Computed effective hole mass, volume per atom and band gap for crystals that contain boron

The table lists the effective hole mass, volume per atom and band gap of 15 crystals that contain boron, calculated with rev-vdW-DF2 in VASP 6.6.1.

```
crystal           hole mass (mₑ)  volume per atom (Å³)  band gap (eV)
B4AsN3 (P-6m2)             0.066                 11.37          0.315
Sc2B3N5 (Fmm2)             1.328                 10.39          0.542
AlB5As6 (Pm)               0.275                 15.35          0.554
AlB5P3N3 (P-6m2)           0.203                 12.90          0.586
GaB3P2N2 (P-6m2)           0.207                 13.75          0.698
AlB3SbN3 (Imm2)            0.516                 12.79          0.700
B2Se3 (R-3c)               0.457                 21.07          0.934
AlGaB2N4 (P-6m2)           0.541                 11.72          1.315
GaBS2 (P-6m2)              0.790                 17.26          1.423
GaBAsN (Amm2)              0.293                 16.72          1.466
Al4B4PN7 (Pmm2)            1.056                 12.25          1.498
GaB3N4 (C2/m)              0.810                 10.04          1.511
Ga5BN6 (P-62m)             1.939                 12.83          1.725
AlBN2 (P-3m1)              3.106                 12.39          1.990
GaB2N3 (Amm2)              2.013                 10.30          3.198
```

Among these crystals, AlBN2 has the largest effective hole mass (3.106 mₑ) and B4AsN3 the smallest effective hole mass (0.066 mₑ). Band gap and effective hole mass are positively correlated in this set: crystals whose band gap is larger mostly have a larger effective hole mass.

GaBAsN and Sc2B3N5 run counter to this tendency. With 1.466 eV, GaBAsN has a larger band gap than Sc2B3N5 with 0.542 eV, but a smaller effective hole mass: 0.293 mₑ compared with 1.328 mₑ. Among the entries, 3 crystals contain arsenic. Their mean effective hole mass is 0.211 mₑ, against 1.081 mₑ for the rest of the table.